## Volume per atom, density and formation energy of crystals that contain arsenic

The volume per atom, density and formation energy given below for 9 crystals that contain arsenic were obtained from PBEsol calculations performed with VASP. We note that the mean atomic mass follows from the composition and was not computed.

```
crystal         structure  volume per atom (Å³)  mean atomic mass (u)  density (g/cm³)  formation energy (eV/atom)
TaAsO4             Pmn2_1                12.705                  53.3            6.968                      -2.056
CaAsO3              Fm-3m                11.651                  32.6            4.646                      -1.941
Mo3AsP2               R32                14.713                  70.8            7.989                      -0.582
Mg6SbAs3               Cm                22.215                  49.2            3.680                      -0.532
AlIn2AsN2              Cm                17.427                  59.9            5.710                      -0.195
Al2GaIn3Sb3As3         Pm                28.518                  88.2            5.135                      -0.151
CuAgAs2S2          Pmc2_1                20.724                  64.2            5.146                      -0.114
AsTe3                 R3m                27.478                 114.4            6.915                       0.094
AlSbAsN               R3m                20.179                  59.4            4.889                       0.350
```

There is a broad tendency for the volume per atom to increase with the formation energy: entries with a higher formation energy mostly show a larger volume per atom. The trend does not hold for AlSbAsN and Al2GaIn3Sb3As3. The formation energy is higher for AlSbAsN (0.350 eV/atom) than for Al2GaIn3Sb3As3 (-0.151 eV/atom), but the volume per atom of AlSbAsN, 20.179 Å³, is smaller than the 28.518 Å³ of Al2GaIn3Sb3As3. The mean volume per atom is 23.637 Å³ for the 3 crystals that contain antimony and 17.450 Å³ for those that do not. Al2GaIn3Sb3As3 shows the largest volume per atom of all entries, 28.518 Å³. At the other end of the range lies CaAsO3, with 11.651 Å³.